Calculations with RPBE in SIESTA supply the work function and density of states near the Fermi level of the 13 films with (001) faces shown below.

| crystal | crystal structure | film | work function (eV) | DOS within 0.2 eV of the Fermi level (states/eV per atom) |
|---|---|---|---|---|
| VO2(001) | P4_2/mnm | 4.3 Å | 4.8 | 0.35 |
| NiSi(001) | Pmmn | 14.0 Å | 4.5 | 0.43 |
| ZrTiC2(001) | – | 9 Å, Ti at the surface | 4.3 | 0.16 |
| AlGa3Au4(001) | – | 13 Å, Al at the surface | 4.1 | 0.34 |
| GaAu(001) | – | 13 Å, Ga at the surface | 4.0 | 0.36 |
| ZrHfC2(001) | – | 9 Å, Hf at the surface | 3.7 | 0.16 |
| TiNiSi2(001) | Pmmn | 4.8 Å | 3.6 | 0.61 |
| ZrNbC2(001) | – | 9 Å, Nb at the surface | 3.6 | 0.21 |
| ZnGa3Au4(001) | – | 13 Å, Zn at the surface | 3.6 | 0.34 |
| ZrC(001) | – | 9 Å, Zr at the surface | 3.5 | 0.16 |
| Ti7C2N5(001) | C2/m | 13.2 Å | 2.6 | 0.35 |
| Ti2N(001) | rutile | 6.1 Å | 2.5 | 0.98 |
| ZrN(001) | rock salt | 4.6 Å | 1.7 | 0.36 |

At the upper end of the range in work function stands VO2(001), with 4.8 eV. At the lower end stands ZrN(001), with 1.7 eV. For the crystals listed, knowledge of the density of states near the Fermi level gives little indication of the work function. The mean work function is 2.3 eV for the 3 crystals that contain nitrogen, as against 4.0 eV for the rest of the table.